**Films with (0001) faces: band gap, ionisation energy and surface energy**

The table lists the band gap, ionisation energy and surface energy of 8 films with (0001) faces, calculated with PBEsol in GPAW.

| crystal | crystal structure | film | band gap (eV) | ionisation energy (eV) | surface energy (J/m²) |
|---|---|---|---|---|---|
| AlInTe3(0001) | R-3 | 6.5 Å | 0.3 | 5.09 | 0.2 |
| Na3Sb(0001) | P6_3/mmc | 4.7 Å | 0.6 | 2.78 | 0.3 |
| Te(0001) | P3_221 | 11.9 Å | 0.2 | 5.23 | 0.3 |
| Bi2O3(0001) | R-3c | 9.2 Å | 2.0 | 3.70 | 0.6 |
| GaAs(0001) | R-3m | 6.7 Å | 0.6 | 4.50 | 0.8 |
| Sn3N4(0001) | P6_3/m | 3.4 Å | 1.2 | 6.14 | 0.9 |
| In2O3(0001) | R-3c | 14.6 Å | 1.2 | 6.42 | 1.2 |
| Ga2O3(0001) | R-3c | 6.7 Å | 3.1 | 7.38 | 1.7 |

Where the band gap is larger, the surface energy is mostly higher too. Bi2O3(0001) and Sn3N4(0001) are one exception. Bi2O3(0001) has the larger band gap of the two, 2.0 eV compared with 1.2 eV, while its surface energy, 0.6 J/m², is lower than that of Sn3N4(0001), 0.9 J/m². The largest and smallest values of the band gap are those of Ga2O3(0001) (3.1 eV) and Te(0001) (0.2 eV).